**Table of maximum lasting d-shell moment and maximum instantaneous d-shell moment, crystals of the Cu3Au type that contain platinum**

For 12 crystals of the Cu3Au type that contain platinum, the maximum lasting d-shell moment and maximum instantaneous d-shell moment were calculated with PBEsol+DMFT using w2dynamics. The results are collected in the following table. All calculations start from geometries relaxed with r2SCAN. The DMFT results are for the paramagnetic state at 600 K. Unlike the other columns, the mean atomic mass is not obtained from the calculations but from the composition.

```
crystal  mean atomic mass (u)  max. lasting moment of a d shell (μB)  max. instantaneous moment of a d shell (μB)
NiPt3                   161.0                                   0.48                                         1.08
PtRu3                   124.6                                   0.14                                         1.59
Ni3Pt                    92.8                                   0.33                                         1.06
MnPt3                   160.0                                   3.96                                         4.07
Pt3Ru                   171.6                                   0.40                                         1.66
Pd3Pt                   128.6                                   0.09                                         0.74
Co3Pt                    93.0                                   1.09                                         1.73
CoPt3                   161.0                                   1.76                                         1.98
PtRh3                   126.0                                   0.16                                         1.32
Pt3Rh                   172.0                                   0.26                                         1.30
FePt3                   160.3                                   2.92                                         3.06
Fe3Pt                    90.7                                   2.26                                         2.64
```

The largest maximum lasting d-shell moment in the table belongs to MnPt3, at 3.96 μB. The smallest belongs to Pd3Pt, at 0.09 μB. A larger maximum instantaneous d-shell moment generally goes together with a larger maximum lasting d-shell moment in this table. Comparing PtRu3 with NiPt3 gives a counterexample. The maximum instantaneous d-shell moment is larger for PtRu3 (1.59 μB against 1.08 μB), while the maximum lasting d-shell moment is smaller (0.14 μB against 0.48 μB).